Table of density and lattice parameter a: crystals of space group P4mm that contain germanium

The table lists density and lattice parameter a for 8 crystals of space group P4mm that contain germanium, calculated with LDA in GPAW.

```
crystal    density (g/cm³)  a (Å)
MgGeO3                 4.4   3.46
ZnAlGe                 5.4   2.80
GeSnO2                 6.3   3.64
Zr2Ge2SeS              6.9   3.61
RuMoSi3Ge              7.4   3.21
CoNiSiGe               7.8   3.13
TaMoSi3Ge              8.6   3.23
Hf2Ge2SeS              9.9   3.60
```

The largest lattice parameter a belongs to GeSnO2 (3.64 Å), the smallest to ZnAlGe (2.80 Å). Here density says little about lattice parameter a.

Volumes from LDA are usually slightly smaller than measured ones, which makes densities slightly too high.